## Minimum direct gap, mean nearest-neighbour distance and formation energy in a set of crystals of space group Cm

Listed here are 8 crystals of space group Cm with their minimum direct gap, mean nearest-neighbour distance and formation energy, calculated at the PBE level using the unnamed code.

| crystal | minimum direct gap (eV) | mean nearest-neighbour distance (Å) | formation energy (eV/atom) |
|---|---|---|---|
| Y2TaPO8 | 3.33 | 1.88 | -2.8338 |
| Y2TaSbO8 | 3.63 | 2.02 | -2.7224 |
| Y2TaAsO8 | 3.19 | 1.95 | -2.6591 |
| Y2TaNO8 | 0.61 | 1.83 | -2.1288 |
| LaScTa2S8 | 0.98 | 2.42 | -1.2585 |
| Cd7HgSe2S6 | 0.62 | 2.58 | -0.5855 |
| AlGaIn4N6 | 0.36 | 2.05 | -0.1787 |
| In6AsP5 | 0.26 | 2.44 | -0.1304 |

The table shows a general trend of smaller minimum direct gaps in crystals with higher formation energies. Y2TaSbO8 does not fit this tendency: its formation energy is higher than that of Y2TaPO8 (-2.7224 eV/atom against -2.8338 eV/atom), yet its minimum direct gap is larger (3.63 eV against 3.33 eV). Crystals that contain oxygen, of which there are 4, average 2.69 eV in minimum direct gap, while the others average 0.55 eV.